# Point defects in crystals that contain oxygen: change in volume per atom and distance to the site's neighbours

For 17 point defects in crystals that contain oxygen, we calculate the change in volume per atom and distance to the site's neighbours with r2SCAN, running the calculations in the unnamed plane-wave code, and collect the results in the table below.

| crystal | crystal structure | defect | change in volume (%) | mean distance to neighbours (Å) |
|---|---|---|---|---|
| MoO2 | fluorite | F-doped, cell of 48 atoms | 0.3 | 2.23 |
| ZnCdO2 | Pmn2_1 | 25% In | -0.1 | 2.12 |
| LiNbO3 | R3c | Ni-doped, cell of 40 atoms | 0.3 | 2.08 |
| HfWO5 | Pm | N-doped, cell of 28 atoms | 0.9 | 1.77 |
| AlAgO2 | P6_3/mmc | Cu-doped, cell of 32 atoms | -1.3 | 1.95 |
| ZrO2 | P2_1/c | 25% Ru | -1.9 | 2.16 |
| VAg3O4 | C2/c | Cl-doped, cell of 32 atoms | 4.1 | 2.27 |
| ReO3 | P6_322 | 8.33% Nb, +1.5% biaxial strain in the (0001) plane | 0.7 | 1.97 |
| InCuO2 | C2/m | Zn-doped, +0.75% biaxial strain in the (11-20) plane, cell of 36 atoms | 0.7 | 1.83 |
| Sr2RuSnO6 | I4/m | Ga-doped, cell of 40 atoms | -2.1 | 2.01 |
| MgO | rock salt | Pb-doped, cell of 54 atoms | 4.1 | 2.34 |
| Ta2O5 | Pmmn | 6.25% V | -0.8 | 1.92 |
| YNbO4 | C2/c | 12.5% N | 1.4 | 1.98 |
| Ba3SrTa2O9 | P6_3/m | F-doped, cell of 30 atoms | -0.2 | 2.41 |
| LaYTa2O8 | C2 | Nb-doped, cell of 48 atoms | 0.1 | 1.89 |
| CrReO4 | P-43m | 12.5% N | -1.9 | 1.82 |
| HfSnO4 | Pmma | 12.5% N | -0.7 | 2.03 |

This set of crystals reveals no clear connection between the change in volume per atom and the distance to the site's neighbours.